Computed longitudinal speed of sound and shear modulus of crystals that contain osmium

This table gives computed longitudinal speed of sound and shear modulus for 17 crystals that contain osmium. The calculations used PET-OMat-S as implemented in UPET.

```
crystal       structure  longitudinal speed of sound (km/s)  shear modulus (GPa)
Ru3OsP8            C2/m                                7.32                  134
Co2Os              C2/c                                5.40                  134
TiOs          CsCl type                                5.61                  133
RuOs3P8            C2/m                                6.62                  130
Al2RhOs         Heusler                                5.95                  121
OsO3          ReO3 type                                7.24                  120
K2OsMoO6         P4/mmm                                7.12                  106
Ru3OsAs8           C2/m                                5.76                  101
Sr2FeOsO6         Fm-3m                                6.04                   78
LaOs3Si2         P6/mmm                                4.93                   74
MnGaPtOs          F-43m                                4.49                   72
Ru3OsSb8           C2/m                                4.78                   71
MgOsO3              R-3                                5.66                   62
ZrMnOsMo          I-4m2                                4.84                   60
KOs2S6            Fd-3m                                4.42                   27
VOsSb      half-Heusler                                4.05                   25
ThOs2       cubic Laves                                3.61                   19
```

In most cases, the crystals with a higher shear modulus also have a higher longitudinal speed of sound. Compare Co2Os with K2OsMoO6. The shear modulus is higher for Co2Os (134 GPa against 106 GPa). The longitudinal speed of sound is lower for Co2Os (5.40 km/s against 7.12 km/s). The longitudinal speed of sound reaches its maximum of 7.32 km/s for Ru3OsP8. Its minimum, 3.61 km/s, belongs to ThOs2. These calculations do not show whether all of these crystals can be made. Some exist only on paper.